Below are maximum shift of a host atom, maximum atomic spin moment and maximum gap near the Fermi level for 10 lithium interstitials. The values were computed with PBE, using VASP.

```
crystal    crystal structure                                                                     defect  max. shift of a host atom (Å)  max. spin moment of an atom (μB)  max. gap near the Fermi level (eV)
Cr3FeO6                   R3                                          Li interstitial, cell of 41 atoms                            0.2                              3.73                                 0.4
Zr2HfTiO8                 Pm                                          Li interstitial, cell of 25 atoms                            0.2                              0.68                                 3.3
Li2CuO2                 Immm                                          Li interstitial, cell of 26 atoms                            0.3                              0.48                                 0.6
KNaBr2F8                I422                                          Li interstitial, cell of 25 atoms                            1.2                              0.44                                 1.2
LiO                 P6_3/mmc                                          Li interstitial, cell of 33 atoms                            1.0                              0.39                                 1.2
LiPF6                    R-3  Li interstitial, +3% biaxial strain in the (0001) plane, cell of 33 atoms                            0.3                              0.36                                 3.9
YTaO4                   P2/c                                          Li interstitial, cell of 25 atoms                            0.2                              0.30                                 4.2
ZrTi3O8                   P1                                          Li interstitial, cell of 25 atoms                            0.2                              0.27                                 2.5
YAlO3                     R3                                          Li interstitial, cell of 41 atoms                            0.2                              0.26                                 3.6
ZrHfO4                P2_1/m                                          Li interstitial, cell of 25 atoms                            0.3                              0.26                                 3.8
```

Maximum gap near the Fermi level and maximum atomic spin moment tend to move in opposite directions: where maximum gap near the Fermi level is larger, maximum atomic spin moment is mostly smaller. One exception: the Li interstitial in Zr2HfTiO8, with maximum gap near the Fermi level 3.3 eV, has a maximum atomic spin moment of 0.68 μB, while the Li interstitial in LiO, with maximum gap near the Fermi level 1.2 eV, has 0.39 μB. So the Li interstitial in Zr2HfTiO8 has the larger maximum gap near the Fermi level but its maximum atomic spin moment is larger.

The Li interstitial in YTaO4 and the Li interstitial in YAlO3 form another exception: the Li interstitial in YTaO4 has the larger maximum gap near the Fermi level (4.2 eV against 3.6 eV), yet its maximum atomic spin moment is larger (0.30 μB against 0.26 μB). The largest maximum gap near the Fermi level belongs to the Li interstitial in YTaO4, at 4.2 eV. The smallest belongs to the Li interstitial in Cr3FeO6, at 0.4 eV.